We calculated minimum direct gap and mean nearest-neighbour distance for 14 crystals that contain selenium with SCAN+rVV10 in VASP 6.6.1, and the results are collected in the table below.

| crystal | structure | minimum direct gap (eV) | mean nearest-neighbour distance (Å) |
|---|---|---|---|
| Al3CuP2Se2 | P-4m2 | 1.18 | 2.373 |
| CdSe | zinc blende | 0.92 | 2.642 |
| CdSe | wurtzite | 0.97 | 2.640 |
| AlGaSe2 | I4/mcm | 0.32 | 2.569 |
| Pb2SeS | P-4m2 | 0.95 | 2.863 |
| MgAu2SiSe3S | Cm | 0.77 | 2.299 |
| ScSiSe3 | P-31m | 1.43 | 2.368 |
| CdSe | NiAs type | 0.47 | 2.843 |
| MgCu2SiSe3S | Cm | 1.46 | 2.270 |
| Se2C | rutile | 2.43 | 1.692 |
| Zn3CdSe4 | P-4m2 | 1.47 | 2.470 |
| Li2MgSiSe3S | Cm | 3.02 | 2.298 |
| Pb2SeS | R-3m | 0.53 | 2.998 |
| MgZn3Se4 | P-4m2 | 2.08 | 2.460 |

Of all the crystals listed, Pb2SeS (R-3m) has the largest mean nearest-neighbour distance (2.998 Å) and Se2C the smallest (1.692 Å). In most cases a larger mean nearest-neighbour distance goes along with a smaller minimum direct gap. Pb2SeS (P-4m2) and AlGaSe2 are a case where it does not hold. Pb2SeS (P-4m2) has 2.863 Å for mean nearest-neighbour distance and AlGaSe2 has 2.569 Å, yet the minimum direct gap of Pb2SeS (P-4m2) is larger, at 0.95 eV against 0.32 eV. Look at MgAu2SiSe3S and Li2MgSiSe3S: with mean nearest-neighbour distance at 2.299 Å and 2.298 Å they are close, yet the minimum direct gap is 0.77 eV for one and 3.02 eV for the other.